### Calculated electron affinity, ionisation energy and minimum direct gap of films with (11-20) faces that contain carbon

Here are the calculated electron affinity, ionisation energy and minimum direct gap of 8 films with (11-20) faces that contain carbon. Method: PBE, run in VASP. The structures were relaxed beforehand with PBEsol.

\begin{tabular}{lrrrrr}
\hline
crystal & crystal structure & film & electron affinity (eV) & ionisation energy (eV) & minimum direct gap (eV) \\
\hline
Si7C(11-20) & P3m1 & 9.1 Å & 4.469 & 4.9 & 0.661 \\
Si2GeC(11-20) & P3m1 & 6.9 Å & 4.425 & 4.6 & 0.150 \\
Ge3C(11-20) & R3m & 3.6 Å & 4.097 & 4.6 & 0.755 \\
SnGeSiC(11-20) & R3m & 3.7 Å & 4.040 & 4.9 & 0.968 \\
GePb2C(11-20) & R3m & 4.0 Å & 3.909 & 4.4 & 0.534 \\
AlInTeC(11-20) & R3m & 7.7 Å & 3.882 & 4.9 & 1.074 \\
SnC(11-20) & wurtzite & 10.7 Å, H-capped & 2.608 & 4.6 & 1.955 \\
SiC(11-20) & wurtzite & 9.2 Å, H-capped & 2.248 & 5.1 & 2.845 \\
\hline
\end{tabular}

In most cases, the crystal with the larger electron affinity has the smaller minimum direct gap. Ge3C(11-20) and GePb2C(11-20) break the trend. With 4.097 eV, the electron affinity of Ge3C(11-20) is larger than the 3.909 eV of GePb2C(11-20). The minimum direct gap of Ge3C(11-20) is larger, though: 0.755 eV against 0.534 eV.